### Calculated values: mean nearest-neighbour distance and density of crystals that contain aluminium

Below are 16 crystals that contain aluminium with their mean nearest-neighbour distance and density. The values come from calculations with MACE-MPA-0, run in MACE. The mean atomic mass is not a calculated result. It follows from the formula. Whether every crystal here can be made is not shown by such calculations. Some exist only on paper.

| crystal | mean nearest-neighbour distance (Å) | mean atomic mass (u) | density (g/cm³) |
|---|---|---|---|
| Mg3Al (Cu3Au type) | 3.0956 | 25 | 1.977 |
| GaAlP2 (Pm) | 2.3798 | 40 | 3.163 |
| Al3BN4 (Cm) | 1.7383 | 18 | 3.241 |
| SrCaAl2O6 (P4/mmm) | 2.0670 | 28 | 4.129 |
| TiAl6Mo (P4/mmm) | 2.6587 | 38 | 4.232 |
| GaAlAs2 (F-43m) | 2.4777 | 62 | 4.352 |
| ScAl3In2N6 (P3m1) | 1.9820 | 37 | 4.672 |
| Zn2Al3GaO8 (R-3m) | 1.9475 | 29 | 4.840 |
| AlGa2As2N (Pm) | 2.1965 | 55 | 4.858 |
| Ti2AlGa (Cmmm) | 2.8026 | 48 | 5.035 |
| HfMn4Al8 (I4/mmm) | 2.5698 | 47 | 5.453 |
| AlGa2In3N6 (Cm) | 2.0117 | 50 | 6.070 |
| AlGaCd3SnO8 (Cm) | 2.0215 | 49 | 6.197 |
| AlGaFe2 (P4/mmm) | 2.4988 | 52 | 7.160 |
| Al3NiRhIr (P3m1) | 2.5516 | 72 | 9.066 |
| MnAlAu2 (Heusler) | 2.7670 | 119 | 12.114 |

Of these crystals, MnAlAu2 has the highest density, at 12.114 g/cm³. Mg3Al has the lowest density, at 1.977 g/cm³. In general, the higher the mean atomic mass, the higher the density.

GaAlAs2 and HfMn4Al8 go against this. The mean atomic mass of GaAlAs2 is higher, 62 u against 47 u. Yet its density is lower, 4.352 g/cm³ against 5.453 g/cm³. Density is mean atomic mass over volume per atom. The atoms of GaAlAs2 are heavier than those of HfMn4Al8. But the volume per atom is 23.5 Å³, against 14.4 Å³. So GaAlAs2 is the less dense of the two. GaAlP2 and Zn2Al3GaO8 break the tendency too. GaAlP2 has the higher mean atomic mass, 40 u against 29 u. Yet its density is lower: 3.163 g/cm³ against 4.840 g/cm³. The lower density of GaAlP2 comes from the room its atoms take. Its volume per atom is 20.8 Å³, against 10.0 Å³ for Zn2Al3GaO8. This outweighs the heavier atoms of GaAlP2. Density is mean atomic mass divided by volume per atom.